### Computed elastic constant C11, elastic constant C33 and Young's modulus of crystals of space group R-3m

Here is a table of 14 crystals of space group R-3m with their elastic constant C11, elastic constant C33 and Young's modulus, all calculated with PBE in the unnamed plane-wave code.

```
crystal      C11 (GPa)  C33 (GPa)  Young's modulus (GPa)
LuYSe2F2         121.6        148                     80
InAg3O2           45.6         70                     14
MgGa2Sb2          81.1         76                     55
In2SbP            84.2         85                     55
Cs4TiGeCl12       14.9         15                     11
Si2B13           380.6        292                    273
TlBiTe2           56.8         37                     43
Y2ScAlN4         325.2        380                    259
InAlN2           380.3        444                    305
CsS2O6           238.4        232                    151
InAgO2           156.0        277                     85
ZrMoN2           414.4        404                    308
Ga3In2N5         327.5        401                    243
TiSn3S8           69.8         82                     58
```

At the top end of the Young's modulus column sits ZrMoN2 with 308 GPa. At the bottom end sits Cs4TiGeCl12 with 11 GPa. If you compare Young's moduli and elastic constants C11, the crystals with the higher Young's moduli mostly also have the higher elastic constants C11. An example that does not fit is TiSn3S8 against In2SbP: 58 GPa against 55 GPa in Young's modulus, but 69.8 GPa against 84.2 GPa in elastic constant C11, so the elastic constant C11 of TiSn3S8 is lower. The mean Young's modulus is 279 GPa for the 4 crystals that contain nitrogen and 82 GPa for all the others.